Calculated formation energy and mean nearest-neighbour distance of 19 crystals that contain tungsten are given below. Method: PBEsol. Program: VASP. Calculations of this kind do not determine which crystals can be made. Some of those listed exist only on paper.

```
crystal,formation energy (eV/atom),mean nearest-neighbour distance (Å)
HfIr2WO8 (Pmmm),-1.781,1.99
TiTaWN3 (Pm),-1.274,2.15
W10Si5Ge (Fmm2),-0.170,2.51
HfW4CN4 (R3m),-0.323,2.15
Ru3WO8 (C2/m),-1.407,1.94
NbWMo (P3m1),-0.080,2.74
AlW4S8 (F-43m),-0.796,2.32
AlPtW6 (Pm-3),-0.067,2.54
WMoN2 (Cc),-0.535,2.15
NbWMoO9 (P4mm),-2.114,1.86
TiWSi (P3m1),0.008,2.57
Ba2ZnWSe6 (Fm-3m),-0.867,2.71
Mg14GaW (Amm2),0.138,2.98
Co6W (I4/mmm),0.087,2.44
PtWTe4 (P-3m1),-0.055,2.70
TiNbAl12W2 (I4/mmm),-0.282,2.68
W2MoSi5Ge (C2),-0.364,2.56
CsW2O6 (Fd-3m),-2.239,2.08
Ca3WO6 (P2_1/c),-2.914,2.04
```

The mean nearest-neighbour distance of Mg14GaW, 2.98 Å, is the largest in the table. That of NbWMoO9, 1.86 Å, is the smallest. In most cases, the larger the mean nearest-neighbour distance, the higher the formation energy. Compare Ba2ZnWSe6 and Co6W: mean nearest-neighbour distance 2.71 Å against 2.44 Å, formation energy −0.867 eV/atom against 0.087 eV/atom. Here the larger mean nearest-neighbour distance comes with a formation energy that is lower.